I calculated effective hole mass and band gap for 11 crystals of space group R3m that contain phosphorus with r2SCAN, using VASP. The results are collected in the table below. I took the crystal structures from a previous relaxation with PBEsol. I did not calculate the mean atomic mass. It is taken from the formula of each crystal.

```
crystal     hole mass (mₑ)  mean atomic mass (u)  band gap (eV)
AlGa3P4              0.256                  45.0           1.86
Al4GaP5              0.341                  33.3           1.84
Al5As4P              0.294                  46.6           1.73
Al2AsP               0.307                  40.0           1.71
Al5AsP4              0.391                  33.4           1.61
AlGa4As3P2           0.200                  59.3           1.37
Ga4InAsP4            0.241                  59.3           1.27
GaInP2               0.209                  61.6           1.12
ScBAsP               0.515                  40.4           0.50
B2PN                 0.283                  16.7           0.38
InBPN                0.247                  42.7           0.30
```

I see no clear relation between the effective hole mass and the band gap in this table. Of all the crystals, AlGa3P4 has the largest band gap, at 1.86 eV, and InBPN has the smallest, at 0.30 eV.